**Crystals of space group R3m that contain selenium: elastic constant C44, minimum optical phonon frequency and elastic constant C12**

PBE+D3(BJ) calculations in GPAW gave the elastic constant C44, minimum optical phonon frequency and elastic constant C12 listed here for 8 crystals of space group R3m that contain selenium.

```
crystal    C44 (GPa)  min. optical phonon at Γ (cm⁻¹)  C12 (GPa)
BiSbTe2Se         33                            44.86      20.10
BiAsTe2Se         36                            47.44      20.51
InSbSe3           13                            47.77      36.10
BiSbSe3           31                            48.61      24.49
Sb2TeSeS          29                            48.70      24.12
SbAsTeSe2         36                            52.36      28.07
GaSe              11                            55.18      24.75
ReSeS             18                           156.70       9.07
```

InSbSe3 has the highest elastic constant C12 in the table, 36.10 GPa, and ReSeS the lowest elastic constant C12, 9.07 GPa. No clear trend connects elastic constant C12 with elastic constant C44 in this table. BiSbSe3 (24.49 GPa) and GaSe (24.75 GPa) hardly differ in elastic constant C12, but their elastic constant C44 is 31 GPa and 11 GPa.